## The distance to the site's neighbours, change in volume per atom and substitution energy of point defects in crystals that contain antimony from calculation

Using the unnamed code and r2SCAN+rVV10, we determined the distance to the site's neighbours, change in volume per atom and substitution energy of 9 point defects in crystals that contain antimony. The table summarizes these results.

| crystal | crystal structure | defect | mean distance to neighbours (Å) | change in volume (%) | substitution energy (eV) |
|---|---|---|---|---|---|
| GeSb4Te7 | P-3m1 | Mg-doped, cell of 48 atoms | 2.993 | -1.526 | -1.5 |
| Sb2S3 | Pnma | Se-doped, cell of 40 atoms | 2.801 | -0.317 | 2.2 |
| Al4Ga2Sb5As | P3m1 | Si-doped, cell of 48 atoms | 2.624 | 0.055 | 1.7 |
| Ge3Sb2Se6 | R3m | Cd-doped, cell of 33 atoms | 2.832 | -0.743 | -1.4 |
| GeSb2Te3S | R3m | Au-doped, cell of 28 atoms | 2.626 | -0.141 | 0.5 |
| SbTe | P-3m1 | As-doped, cell of 48 atoms | 3.002 | -0.592 | 0.4 |
| AgSbS | Pnma | P-doped, cell of 24 atoms | 2.427 | -0.529 | 1.2 |
| Al8SbAs7 | C2 | Zn-doped, cell of 32 atoms | 2.482 | -0.223 | 1.3 |
| BiSbTe2Se | P1 | Pb-doped, cell of 30 atoms | 3.101 | -0.653 | -0.1 |

The largest distance to the site's neighbours in the table was found for Pb-doped BiSbTe2Se, at 3.101 Å, and the smallest for P-doped AgSbS, at 2.427 Å. The data showed a general tendency for the distance to the site's neighbours to be smaller where the change in volume per atom was larger. One deviation concerned Au-doped GeSb2Te3S and P-doped AgSbS. Although Au-doped GeSb2Te3S had the larger change in volume per atom, with -0.141 % against -0.529 %, its distance to the site's neighbours (2.626 Å) was larger than that of P-doped AgSbS (2.427 Å). Neutral defects were assumed throughout. Atoms added or removed were exchanged with the pure elements when computing defect energies.